Below are 7 crystals that contain hydrogen with their transverse speed of sound and minimum direct gap. All values come from PBEsol calculations run in Quantum ESPRESSO 7.5.

| crystal | structure | transverse speed of sound (km/s) | minimum direct gap (eV) |
|---|---|---|---|
| BaAsH | R3m | 1.940 | 0.982 |
| BaH2 | fluorite | 2.167 | 1.745 |
| Sr2HN | R-3m | 2.766 | 1.782 |
| BaH2 | Pnma | 1.965 | 3.164 |
| NaHO | Pbcm | 2.847 | 3.360 |
| Ba2HF3 | R3m | 2.283 | 4.109 |
| AlHO2 | Pmn2_1 | 6.525 | 6.010 |

Across the table the transverse speed of sound ranges from 1.940 km/s for BaAsH to 6.525 km/s for AlHO2. There is a general tendency for the transverse speed of sound to be higher in crystals where the minimum direct gap is larger. The tendency does not hold for BaH2 (Pnma) and BaH2 (fluorite). With a minimum direct gap of 3.164 eV against 1.745 eV, BaH2 (Pnma) still has a transverse speed of sound of 1.965 km/s, which is lower than the 2.167 km/s of BaH2 (fluorite). Crystals that contain barium (4 of them) average 2.089 km/s in transverse speed of sound, compared with 4.046 km/s for the remaining entries.